**Calculated densities for crystals that contain silicon**

This page collects the calculated densities of 12 crystals that contain silicon, obtained with PBEsol+D4 in VASP. The mean atomic mass follows from the formula alone and was not calculated.

| crystal | structure | mean atomic mass (u) | density (g/cm³) |
|---|---|---|---|
| SiO2 | Imma | 20.03 | 1.9 |
| SiC | wurtzite | 20.05 | 3.3 |
| SiO | CsCl type | 22.04 | 3.5 |
| Si3O | P6_322 | 25.06 | 3.2 |
| ScSi2 | P6/mmm | 33.71 | 3.5 |
| NiSi2 | fluorite | 38.29 | 4.9 |
| MoSi2 | I4/mmm | 50.71 | 6.4 |
| EuAl2Si2 | P-3m1 | 52.42 | 4.3 |
| SrAuSi3 | I4mm | 73.77 | 6.6 |
| TaSi2 | P6_222 | 79.04 | 9.3 |
| TaSi2 | P6_422 | 79.04 | 9.3 |
| WSi2 | I4/mmm | 80.00 | 10.1 |

Density and mean atomic mass mostly rise together: a higher density usually means a higher mean atomic mass. SiC and Si3O are an exception. With 3.3 g/cm³ against 3.2 g/cm³, SiC has the higher density, yet its mean atomic mass of 20.05 u is lower than the 25.06 u of Si3O. The lower density of Si3O comes from its larger volume per atom: 13.2 Å³, against 10.2 Å³ for SiC. This outweighs its heavier atoms.